Outward shift of the neighbours and maximum shift of a host atom for a set of point defects in crystals that contain tin

We calculated the outward shift of the neighbours and maximum shift of a host atom of 11 point defects in crystals that contain tin with GFN1-xTB, using tblite. The results are given in the table.

```
crystal    crystal structure                                                       defect  mean outward shift of neighbours (Å)  max. shift of a host atom (Å)
Si4Ge5Sn                 R3m                   Ge vacancy (site 2 of 5), cell of 29 atoms                                 -0.64                           2.30
Si4GeSn                 Imm2         Si vacancy (next to 2 Si and 2 Sn), cell of 29 atoms                                 -0.48                           1.75
SiSn                    Imm2                   Si vacancy (site 1 of 3), cell of 29 atoms                                 -0.56                           0.95
Si7SnC8                   Cm                    C vacancy (site 8 of 8), cell of 31 atoms                                 -0.08                           0.62
Si7GeSn2                 R3m  Ge-on-Sn antisite (next to 1 Ge and 3 Si), cell of 30 atoms                                 -0.12                           0.47
Si3SnC4                P-43m                           C-on-Si antisite, cell of 32 atoms                                 -0.29                           0.29
Si2GeSn                 P3m1  Sn-on-Si antisite (next to 3 Ge and 1 Si), cell of 32 atoms                                  0.16                           0.22
Si2Ge3Sn                Imm2                          Si-on-Sn antisite, cell of 30 atoms                                 -0.19                           0.20
Si5GeSn2                Amm2                          Si-on-Ge antisite, cell of 32 atoms                                 -0.05                           0.12
Si2Ge7Sn                 R3m  Ge-on-Si antisite (next to 3 Ge and 1 Sn), cell of 40 atoms                                  0.03                           0.05
Si3Ge5Sn2                 Cm            Ge-on-Si antisite (site 2 of 3), cell of 30 atoms                                  0.03                           0.05
```

At 0.16 Å, the outward shift of the neighbours of the Sn-on-Si antisite in Si2GeSn is the largest in the set. The outward shift of the neighbours of the Ge vacancy in Si4Ge5Sn is the smallest, at -0.64 Å. Where the outward shift of the neighbours is larger, the maximum shift of a host atom is usually smaller. For the C vacancy in Si7SnC8 and the C-on-Si antisite in Si3SnC4 the order is not as expected. The C vacancy in Si7SnC8 has a larger outward shift of the neighbours (-0.08 Å against -0.29 Å) and a larger maximum shift of a host atom (0.62 Å against 0.29 Å).